Set out below are the density, formation energy and refractive index at 193 nm of 16 crystals that contain selenium. Every value was calculated with VASP, using r2SCAN.

| crystal | structure | density (g/cm³) | formation energy (eV/atom) | refractive index at 193 nm |
|---|---|---|---|---|
| CuBSe2 | I-42d | 5.7 | −0.19 | 2.717 |
| CdHgSn2Se2 | Pmma | 7.3 | −0.23 | 0.755 |
| CdHgSn2Se2 | Pccm | 7.3 | −0.24 | 0.754 |
| Cu2HgSnSe4 | I-42m | 6.4 | −0.33 | 2.052 |
| HgPbSe | P4/nmm | 9.3 | −0.42 | 0.635 |
| ZnCu2GeSe4 | I-42m | 5.5 | −0.44 | 2.368 |
| Zn2Cu4SiGeSe8 | Amm2 | 5.4 | −0.46 | 2.440 |
| CdCu2SiSe4 | I-42m | 5.4 | −0.48 | 2.160 |
| ZnPb3Se4 | Pm-3m | 7.7 | −0.52 | 1.062 |
| ZnSe | rock salt | 6.4 | −0.53 | 1.388 |
| GaCuSe2 | I-42d | 5.5 | −0.58 | 2.044 |
| MgPb2SeS2 | I4/mmm | 6.5 | −0.92 | 1.417 |
| Al2TeSeS | Cc | 3.6 | −0.96 | 2.182 |
| Li2AlGaSe4 | I-4 | 3.8 | −1.17 | 2.383 |
| MgSe | zinc blende | 3.3 | −1.47 | 1.938 |
| LaSeO | Cmce | 6.2 | −2.88 | 2.442 |

On the whole, crystals with a higher refractive index at 193 nm have a lower density, though the tendency is not without exceptions. The tendency does not hold for LaSeO and MgSe. Although the refractive index at 193 nm of LaSeO is higher (2.442 as against 1.938), its density of 6.2 g/cm³ is higher than the 3.3 g/cm³ of MgSe. The tendency is also broken by CuBSe2 and Al2TeSeS. Of the two, CuBSe2 has the higher refractive index at 193 nm, 2.717 as against 2.182, while its density (5.7 g/cm³) is nonetheless higher than that of Al2TeSeS (3.6 g/cm³).